# Data on mean nearest-neighbour distance, minimum optical phonon frequency and maximum zone-centre phonon frequency without LO shift for crystals that contain oxygen

Listed below are 7 crystals that contain oxygen with their mean nearest-neighbour distance, minimum optical phonon frequency and maximum zone-centre phonon frequency without LO shift, as obtained from MACE-MPA-0 calculations in MACE 0.3.16. Mean atomic masses are taken from the formulas, not from the calculations.

\begin{tabular}{lrrrrr}
\hline
crystal & structure & mean atomic mass (u) & mean nearest-neighbour distance (Å) & min. optical phonon at Γ (cm⁻¹) & max. phonon at Γ, no LO shift (cm⁻¹) \\
\hline
Mg2GeS2O2 & Cm & 31 & 2.0269 & 31 & 553 \\
Zr2HfTi2O10 & R-3m & 41 & 2.1237 & -93 & 654 \\
La2YSc3O9 & P-3m1 & 43 & 2.1397 & -261 & 813 \\
TiFe2BiO6 & R3 & 46 & 2.0088 & 104 & 609 \\
NdGdV2O6 & P4/mmm & 50 & 2.1240 & -142 & 654 \\
NaLaPb2O6 & I-42m & 67 & 2.2564 & -161 & 635 \\
Cd3SiO & Imma & 76 & 2.4264 & -46 & 292 \\
\hline
\end{tabular}

Of all entries, TiFe2BiO6 has the highest minimum optical phonon frequency, 104 cm⁻¹, and La2YSc3O9 the lowest minimum optical phonon frequency, -261 cm⁻¹. The table shows a tendency for the maximum zone-centre phonon frequency without LO shift to be lower in crystals whose minimum optical phonon frequency is higher. An exception is TiFe2BiO6: its minimum optical phonon frequency is higher than that of Cd3SiO (104 cm⁻¹ against -46 cm⁻¹), but its maximum zone-centre phonon frequency without LO shift is higher (609 cm⁻¹ against 292 cm⁻¹).

In the phonon frequencies listed here, a negative value represents an imaginary frequency, and an imaginary frequency means the structure is unstable in the given form.